The table lists the calculated substitution energy and maximum gap near the Fermi level of 7 oxygen-doped crystals, obtained with PBEsol in CP2K.

| crystal | crystal structure | defect | substitution energy (eV) | max. gap near the Fermi level (eV) |
|---|---|---|---|---|
| Sc2InN3 | Immm | O-doped, cell of 30 atoms | -2.3 | 1.140 |
| Sc3Ga2N5 | C2/m | O-doped, cell of 30 atoms | -2.5 | 0.868 |
| Si5GeN8 | R-3m | O-doped, cell of 28 atoms | -0.4 | 2.055 |
| Cs2BrCl | P4/mmm | O-doped, cell of 32 atoms | 3.2 | 1.979 |
| LaBN2 | P-1 | O-doped, cell of 24 atoms | -2.0 | 1.890 |
| Sc2Al3GaN6 | Amm2 | O-doped, cell of 24 atoms | -1.5 | 1.735 |
| Si3Ge3N8 | P-6 | O-doped, cell of 28 atoms | -0.1 | 1.954 |

The maximum gap near the Fermi level is largest for O-doped Si5GeN8 (2.055 eV) and smallest for O-doped Sc3Ga2N5 (0.868 eV). Crystals with a larger maximum gap near the Fermi level tend to have a higher substitution energy. Against this tendency, O-doped Si5GeN8 has a larger maximum gap near the Fermi level than O-doped Cs2BrCl (2.055 eV and 1.979 eV) and still a lower substitution energy (-0.4 eV and 3.2 eV). The 3 crystals that contain scandium have a mean maximum gap near the Fermi level of 1.248 eV, the others one of 1.970 eV. The defects are neutral, and their energies refer to atoms exchanged with the pure elements.